Listed below are 10 crystals that contain tellurium together with their volume per atom and density. These quantities were computed at the PET-OMAD-S level, and UPET was used for all calculations.

```
crystal	volume per atom (Å³)	density (g/cm³)
Zn5TeSeS3 (C222)	21.430	4.879
ScCuTe2 (R-3m)	23.197	6.509
Sn4Te2SeS (P2/m)	27.857	6.267
Zn2Cd2TeSe3 (R3m)	26.615	5.616
ZnCd2HgTe4 (P-4m2)	32.710	6.353
Pb6Te5Se (P2/m)	32.602	8.320
Zn5CdTe6 (P31m)	28.983	5.753
ZnCdTe2 (Pmn2_1)	30.998	5.799
Sc4TeSeC2 (R3m)	21.638	3.937
Zn8TeSe3S4 (Pm)	21.393	4.928
```

A higher density is generally accompanied by a larger volume per atom, although the trend is not strict. A deviation is observed for ScCuTe2 compared with Zn5CdTe6. Its density is higher (6.509 g/cm³ against 5.753 g/cm³), but its volume per atom (23.197 Å³) is smaller than that of Zn5CdTe6 (28.983 Å³). The mean atomic mass (in u) divided by the volume per atom (in Å³) gives the density, which is converted to g/cm³ by a factor of 1.6605. The density ranges from 3.937 g/cm³ for Sc4TeSeC2 to 8.320 g/cm³ for Pb6Te5Se.